The calculations covered 10 crystals that contain bismuth. They were done in the unnamed code with r2SCAN. The table records the mean nearest-neighbour distance and formation energy for each.

<table>
<tr><th>crystal</th><th>structure</th><th>mean nearest-neighbour distance (Å)</th><th>formation energy (eV/atom)</th></tr>
<tr><td>La2AlBiO6</td><td>P4/mmm</td><td>2.12</td><td>-2.5471</td></tr>
<tr><td>YBi3Se2O4</td><td>Amm2</td><td>2.46</td><td>-1.6312</td></tr>
<tr><td>RhBi</td><td>NiAs type</td><td>2.78</td><td>-0.1878</td></tr>
<tr><td>Y3BiSe2O4</td><td>Amm2</td><td>2.43</td><td>-2.8013</td></tr>
<tr><td>GeSnBi2Sb2Te8</td><td>P2</td><td>2.90</td><td>-0.0874</td></tr>
<tr><td>ScGeBiTe4</td><td>Cccm</td><td>2.96</td><td>-0.4910</td></tr>
<tr><td>NaBiO3</td><td>R3c</td><td>2.13</td><td>-1.2308</td></tr>
<tr><td>MoBiF6</td><td>R-3</td><td>2.08</td><td>-2.5472</td></tr>
<tr><td>BaBi</td><td>P-6m2</td><td>3.40</td><td>-1.0794</td></tr>
<tr><td>ScBiO4</td><td>I-4</td><td>1.97</td><td>-1.7405</td></tr>
</table>

BaBi had the largest mean nearest-neighbour distance in the table, 3.40 Å. ScBiO4 had the smallest, 1.97 Å. Mean nearest-neighbour distance and formation energy tended to rise together. A larger mean nearest-neighbour distance usually came with a higher formation energy. The tendency failed for Y3BiSe2O4 and ScBiO4. Y3BiSe2O4 had a larger mean nearest-neighbour distance (2.43 Å against 1.97 Å). But its formation energy of -2.8013 eV/atom was lower than the -1.7405 eV/atom of ScBiO4. The mean nearest-neighbour distance was almost equal for La2AlBiO6 (2.12 Å) and NaBiO3 (2.13 Å). The formation energy was not: -2.5471 eV/atom and -1.2308 eV/atom.